Formation energy and volume per atom across a set of crystals that contain selenium

We calculated the formation energy and volume per atom of 20 crystals that contain selenium with TPSS, using VASP 6.6.1. The results are shown in the table below.

| crystal | structure | formation energy (eV/atom) | volume per atom (Å³) |
|---|---|---|---|
| Ge3SeS2 | I4/mmm | -0.2393 | 20.87 |
| Cu3PSe4 | P-43m | -0.0388 | 21.07 |
| Zn4TeSe2O | P-42m | -0.6480 | 21.26 |
| GeSe | rock salt | -0.2642 | 21.81 |
| Cd2SeS | R-3m | -0.5200 | 21.94 |
| NaLiTa2Se6 | Cmmm | -0.6991 | 23.58 |
| Pb2SeS3 | Fmm2 | -0.3474 | 24.50 |
| AlGaIn2Se6 | P-6m2 | -0.5079 | 25.06 |
| Mg3CdSe2S2 | Pm | -1.2117 | 25.55 |
| Mg3CdSe2S2 | Cm | -1.2076 | 25.57 |
| In2TeSe | P4/mmm | -0.1927 | 26.09 |
| Pb2Se3S | Fmm2 | -0.3691 | 26.23 |
| GaIn3Se4 | I-42m | -0.4973 | 26.64 |
| ZnHgSe2 | P3m1 | -0.3948 | 26.65 |
| Mg3CdSe4 | Cm | -1.1564 | 27.48 |
| Sn3PbSe4 | Pm-3m | -0.5061 | 28.05 |
| ZnHgTeSe | R3m | -0.2845 | 29.50 |
| Tl3AsSe3 | R3m | -0.3267 | 29.54 |
| InAuTeSe | P3m1 | -0.1229 | 31.49 |
| CsAuSe | Cmcm | -0.7264 | 39.07 |

If we compare the formation energy with the volume per atom, no clear pattern appears. Knowing one of them here does not tell us much about the other. Among these crystals, the volume per atom is largest for CsAuSe, where it reaches 39.07 Å³. It is smallest for Ge3SeS2, at 20.87 Å³.